Crystals of two elements: minimum optical phonon frequency and formation energy

The table below lists minimum optical phonon frequency and formation energy for 16 crystals of two elements, calculated with MACE-MPA-0 in MACE.

```
crystal    structure  min. optical phonon at Γ (cm⁻¹)  formation energy (eV/atom)
AlN         wurtzite                            222.3                     -1.4631
NbS        NiAs type                            126.3                     -0.9252
Ti6C5           C2/m                            235.5                     -0.8973
TaPd3         I4/mmm                            103.2                     -0.4890
TaSi2           Fddd                            129.7                     -0.4661
Nb3C2           Pnma                             72.1                     -0.3607
YSn2     cubic Laves                            -64.5                     -0.2465
Sn5Te4        I4/mmm                            -49.5                     -0.0901
In4Ag3        I4/mmm                             15.0                      0.0066
PtRu9          P-6m2                             51.2                      0.0153
CoRu7          P-6m2                             66.6                      0.0453
MnW3           Pm-3n                             32.4                      0.1016
Ag4Bi           Ccce                            -48.0                      0.1227
RuMo            R-3m                             19.2                      0.1391
TiCu       NiAs type                             95.3                      0.3343
CoRu7           Cmmm                           -214.8                      0.4872
```

The formation energy ranges from -1.4631 eV/atom for AlN to 0.4872 eV/atom for CoRu7 (Cmmm). In general, the minimum optical phonon frequency is lower where the formation energy is higher. Against the tendency, TiCu shows a higher formation energy than YSn2 (0.3343 eV/atom against -0.2465 eV/atom) together with a higher minimum optical phonon frequency (95.3 cm⁻¹ against -64.5 cm⁻¹). Of the crystals listed, 4 contain ruthenium. Their mean formation energy is 0.1717 eV/atom, while that of the others is -0.3644 eV/atom.

In the table below, a negative phonon frequency denotes an imaginary frequency. Such a value indicates that the structure is not stable in this form.